Calculations with LDA in the unnamed code yield the volume per atom, elastic constant C33 and elastic constant C13 for 10 crystals that contain zinc. These values make up the table.

| crystal | structure | volume per atom (Å³) | C33 (GPa) | C13 (GPa) |
|---|---|---|---|---|
| ZnCo6GeC2 | P4/mmm | 9.746 | 481 | 163.3 |
| ZnCr6GeC2 | P4/mmm | 10.743 | 522 | 131.5 |
| ZnAg | P4/mmm | 14.556 | 149 | 127.3 |
| ZnO | wurtzite | 11.330 | 238 | 123.5 |
| Mn6ZnGeC2 | P4/mmm | 10.305 | 501 | 117.1 |
| Zn8SiGe2Sn | I4/mmm | 17.318 | 77 | 77.2 |
| ZnHg | P4/mmm | 17.809 | 158 | 68.6 |
| Zn2TeSe | P-4m2 | 24.185 | 86 | 50.4 |
| MnZnS2 | P4/mmm | 14.870 | 180 | 48.8 |
| Zn2Cd2Te3Se | R3m | 28.553 | 90 | 34.7 |

Crystals with a higher elastic constant C13 tend to have a smaller volume per atom. ZnAg and Mn6ZnGeC2 form an exception. The elastic constant C13 of ZnAg (127.3 GPa) is higher than that of Mn6ZnGeC2 (117.1 GPa). Even so, the volume per atom of ZnAg (14.556 Å³) is larger than that of Mn6ZnGeC2 (10.305 Å³).

LDA usually gives volumes slightly smaller than measured. The densities it gives are therefore slightly too high. Calculations of this kind do not show whether all of these crystals can be made. Some of them exist only on paper.